**Results for crystals of space group P4/nmm that contain selenium: band gap and formation energy**

The band gap and formation energy of 6 crystals of space group P4/nmm that contain selenium were computed with r2SCAN. VASP 6.6.1 was used for all runs, and the table shows the results.

\begin{tabular}{lrr}
\hline
crystal & band gap (eV) & formation energy (eV/atom) \\
\hline
ThPSe & 0.000 & -1.6370 \\
NaCuSe & 0.609 & -0.7327 \\
Pb2SeS & 0.644 & -0.6692 \\
In2SeS & 0.000 & -0.5370 \\
Sn2SeS & 0.809 & -0.4067 \\
Ge2SeS & 0.728 & -0.1489 \\
\hline
\end{tabular}

The band gap and the formation energy tend to rise together. A larger band gap usually comes with a higher formation energy. NaCuSe and In2SeS go against this. NaCuSe has a larger band gap (0.609 eV against 0.000 eV), yet its formation energy is lower (-0.7327 eV/atom against -0.5370 eV/atom).